The surface energy, work function and mean nearest-neighbour distance shown below for 12 films that contain zinc were calculated with PBE, with every run done in SIESTA.

| crystal | crystal structure | film | surface energy (J/m²) | work function (eV) | mean nearest-neighbour distance (Å) |
|---|---|---|---|---|---|
| MgZn2CdO4(010) | Amm2 | 8.0 Å | 2.25 | 4.81 | 1.87 |
| ZnSnN2(11-20) | P-6m2 | 7.4 Å | 0.91 | 4.33 | 2.09 |
| ZnO(110) | rock salt | 10.7 Å | 1.78 | 4.63 | 2.09 |
| MgZn2O3(001) | Immm | 4.5 Å | 1.95 | 5.20 | 2.11 |
| ZnCuSe2(11-20) | R3m | 4.0 Å | 0.36 | 5.83 | 2.38 |
| Zn3Ge(100) | I4/mmm | 8.1 Å | 1.01 | 3.81 | 2.59 |
| Ti2ZnPt(110) | P4mm | 4.6 Å | 1.71 | 3.60 | 2.60 |
| ZnAl2(10-10) | CdI2 type | 9.7 Å | 0.97 | 3.92 | 2.71 |
| Ti2ZnSn(110) | Pmmm | 4.7 Å | 1.33 | 4.20 | 2.76 |
| MgZn(001) | C2/m | 18.4 Å | 0.96 | 3.14 | 2.77 |
| Mg2Zn(001) | C2/c | 12.5 Å | 0.70 | 3.38 | 2.92 |
| La2ZnAu(110) | P4/mmm | 10.7 Å | 0.96 | 2.14 | 3.13 |

On the whole, the larger the work function, the smaller the mean nearest-neighbour distance. The rule does not hold for every pair. Although ZnCuSe2(11-20) has the larger work function (5.83 eV, compared with 4.33 eV for ZnSnN2(11-20)), its mean nearest-neighbour distance of 2.38 Å is larger than the 2.09 Å of ZnSnN2(11-20).

The tendency fails for Ti2ZnSn(110) and Zn3Ge(100) as well. Although Ti2ZnSn(110) is the one with the larger work function, at 4.20 eV versus 3.81 eV, its mean nearest-neighbour distance of 2.76 Å is larger than the 2.59 Å of Zn3Ge(100). Among the crystals that contain oxygen, 3 in number, the mean work function is 4.88 eV, against 3.82 eV among the others.